**A survey of density of states near the Fermi level and maximum atomic spin moment in point defects in crystals that contain manganese**

Here we compare 7 point defects in crystals that contain manganese in terms of their density of states near the Fermi level and maximum atomic spin moment. The values were computed with r2SCAN+rVV10, using the unnamed code. The crystal structures had been relaxed beforehand with r2SCAN.

```
crystal,crystal structure,defect,DOS within 0.4 eV of the Fermi level (states/eV per atom),max. spin moment of an atom (μB)
MnPt8,I4/mmm,"Ni-doped, cell of 27 atoms",1.004,4.10
Mn2CoNi9,P4/mmm,"Mo-doped, cell of 48 atoms",0.766,3.71
MnNi3,Cu3Au type,"Fe-doped, cell of 32 atoms",0.629,3.63
Mn3N2,I4/mmm,"Zn-doped, cell of 40 atoms",0.290,3.60
MnGaGe,P4/nmm,"Si-doped, cell of 24 atoms",0.456,3.33
MnAl,P4/mmm,"Ga-doped, cell of 32 atoms",0.518,2.82
Mn3Al10,P6_3/mmc,"middle pair of Ga dopants, cell of 26 atoms",0.393,2.12
```

On the whole, the density of states near the Fermi level is higher in crystals whose maximum atomic spin moment is larger, although not in every case. One exception is Zn-doped Mn3N2: its maximum atomic spin moment of 3.60 μB is larger than that of Ga-doped MnAl (2.82 μB), but its density of states near the Fermi level, 0.290 states/eV per atom, is lower than the 0.518 states/eV per atom of Ga-doped MnAl. Compare Fe-doped MnNi3 and Zn-doped Mn3N2: the maximum atomic spin moment is 3.63 μB and 3.60 μB, nearly identical, whereas the density of states near the Fermi level is 0.629 states/eV per atom and 0.290 states/eV per atom. Of the crystals in the table, Ni-doped MnPt8 has the largest maximum atomic spin moment, at 4.10 μB, and Mn3Al10 (middle pair of Ga dopants) the smallest, at 2.12 μB.